## Net spin moment per atom and volume per atom of crystals that contain nickel

The table lists the net spin moment per atom and volume per atom of 9 crystals that contain nickel. All values were calculated with LDA in SIESTA.

<table>
<tr><th>crystal</th><th>net moment per atom (μB)</th><th>volume per atom (Å³)</th></tr>
<tr><td>Al2NiS4 (C2/m)</td><td>0.000</td><td>15.570</td></tr>
<tr><td>FeNiPt2 (P2/m)</td><td>1.053</td><td>12.946</td></tr>
<tr><td>MnNi2Sn (Heusler)</td><td>0.946</td><td>12.752</td></tr>
<tr><td>Co2NiSn (Heusler)</td><td>0.480</td><td>12.186</td></tr>
<tr><td>Co4NiCu2Pt (P2/m)</td><td>0.875</td><td>11.004</td></tr>
<tr><td>Fe3Co2Ni2W (Cmm2)</td><td>0.882</td><td>10.711</td></tr>
<tr><td>FeCo2Ni (P2/m)</td><td>1.513</td><td>10.193</td></tr>
<tr><td>Co2Ni (P4/nmm)</td><td>1.230</td><td>10.017</td></tr>
<tr><td>CoNi (P4/nmm)</td><td>1.061</td><td>10.006</td></tr>
</table>

The net spin moment per atom ranges from 0.000 μB for Al2NiS4 to 1.513 μB for FeCo2Ni. In this table, the volume per atom tends to be smaller where the net spin moment per atom is larger. FeNiPt2 and Co4NiCu2Pt do not fit the tendency. The net spin moment per atom is 1.053 μB for FeNiPt2 and 0.875 μB for Co4NiCu2Pt. The volume per atom is 12.946 Å³ for FeNiPt2 and 11.004 Å³ for Co4NiCu2Pt, so the volume per atom of FeNiPt2 is larger. FeNiPt2 and CoNi are close in net spin moment per atom: 1.053 μB and 1.061 μB. In volume per atom they are far apart: 12.946 Å³ and 10.006 Å³. Averaged over the 3 crystals that contain iron, the net spin moment per atom is 1.149 μB. Averaged over all others, it is 0.765 μB.